Change in volume per atom and distance to the site's neighbours in point defects in crystals that contain hafnium

I calculated the change in volume per atom and distance to the site's neighbours of 11 point defects in crystals that contain hafnium with MACE-MPA-0, using MACE 0.3.16, and the table lists the results.

```
crystal    crystal structure                                                defect  change in volume (%)  mean distance to neighbours (Å)
Hf                      Cmcm  6.25% Zr, +0.75% biaxial strain in the (10-10) plane                 0.194                             3.18
HfSn3O8                 P2/m                            In-doped, cell of 24 atoms                 1.574                             2.17
La2Hf2O7               Fd-3m                             N-doped, cell of 44 atoms                 0.298                             2.30
HfGeSn2N4                 Cm                                                25% Sb                 0.503                             2.18
ZrHfSi2               P2_1/m                            Ge-doped, cell of 32 atoms                 0.459                             2.73
ZrHfO4                  Pban                            La-doped, cell of 24 atoms                 5.258                             2.47
Hf3TiO8                I-42m                            Bi-doped, cell of 24 atoms                 4.646                             2.36
Hf2TiVN4                P2/m                            Bi-doped, cell of 32 atoms                 5.186                             2.37
Zr2HfTiO8               C222                                               16.7% V                -1.851                             2.00
Hf4Al3                P6/mmm                            Zn-doped, cell of 28 atoms                -0.183                             2.92
HfTa2C3               I4/mmm                             P-doped, cell of 30 atoms                 2.299                             2.41
```

The largest distance to the site's neighbours in the table belongs to Hf with 6.25% Zr (3.18 Å), the smallest to Zr2HfTiO8 with 16.7% V (2.00 Å). In this table the change in volume per atom and the distance to the site's neighbours show no clear relation. I compared the 5 crystals that contain oxygen with the remainder. Their mean distance to the site's neighbours is 2.26 Å, that of the others 2.63 Å.